# Poisson's ratio, density, elastic constant C11 and lattice parameter a in crystals of space group P-43m that contain arsenic, calculated values

The Poisson's ratio, density, elastic constant C11 and lattice parameter a shown for these 6 crystals of space group P-43m that contain arsenic come from GFN1-xTB calculations run in tblite.

```
crystal   Poisson's ratio  density (g/cm³)  C11 (GPa)   a (Å)
Al4AsP3            0.2808              2.7        101  5.5549
Al4As3P            0.3064              3.5         94  5.5653
In4AsP3            0.3469              4.8         84  5.9938
Ga3BAs4            0.2996              5.1        103  5.5178
Ga3InAs4           0.3278              5.3         84  5.7930
In4AsN3            0.3952              6.2         93  5.3769
```

Of the crystals listed, In4AsN3 has the highest density, at 6.2 g/cm³, and Al4AsP3 the lowest, at 2.7 g/cm³. In most cases, a crystal with a higher Poisson's ratio also has a higher density. Al4As3P has a higher Poisson's ratio than Ga3BAs4 (0.3064 against 0.2996). Its density, at 3.5 g/cm³, is nevertheless lower than the 5.1 g/cm³ of Ga3BAs4.